Here are 12 point defects in crystals that contain lithium. The columns show maximum gap near the Fermi level and maximum atomic spin moment. These are calculated values. The method is HSE06@PBE, and the program is GPAW 26.7.0. The crystal structures were relaxed beforehand with r2SCAN.

| crystal | crystal structure | defect | max. gap near the Fermi level (eV) | max. spin moment of an atom (μB) |
|---|---|---|---|---|
| LiBr | rock salt | Br vacancy, cell of 53 atoms | 3.8 | 0.01 |
| LiHS | Pmc2_1 | Sb-doped, cell of 24 atoms | 2.0 | 0.29 |
| LiH2N | I-4 | 25% C | 2.9 | 0.25 |
| Li2S | antifluorite | Cd-doped, cell of 48 atoms | 3.3 | 0.16 |
| LiTaO3 | R3c | 8.33% N | 2.0 | 0.27 |
| Li3AsO4 | Pmn2_1 | Cl-doped, cell of 32 atoms | 3.2 | 0.22 |
| Li2ZrTeO6 | R3 | Te vacancy, cell of 39 atoms | 1.6 | 0.49 |
| LiF | rock salt | Li interstitial, cell of 33 atoms | 8.8 | 0.07 |
| KLiTa2O6 | R3 | Ta vacancy (site 1 of 2), cell of 29 atoms | 2.4 | 0.67 |
| LiGaO2 | R-3m | N-doped, cell of 28 atoms | 2.8 | 0.25 |
| Li3BrCl2 | Immm | Te-doped, cell of 30 atoms | 3.6 | 0.32 |
| LiBO2 | P2_1/c | Cl-doped, cell of 32 atoms | 3.2 | 0.11 |

Compare the maximum gap near the Fermi level with the maximum atomic spin moment. Crystals with a larger maximum gap near the Fermi level mostly have a smaller maximum atomic spin moment. This is a tendency, not a rule. Not every pair fits. Te-doped Li3BrCl2 has the larger maximum gap near the Fermi level, 3.6 eV compared with 2.9 eV for LiH2N with 25% C. Its maximum atomic spin moment, 0.32 μB, is larger than the 0.25 μB of LiH2N with 25% C. Among these crystals, the Li interstitial in LiF has the largest maximum gap near the Fermi level. The Te vacancy in Li2ZrTeO6 has the smallest one.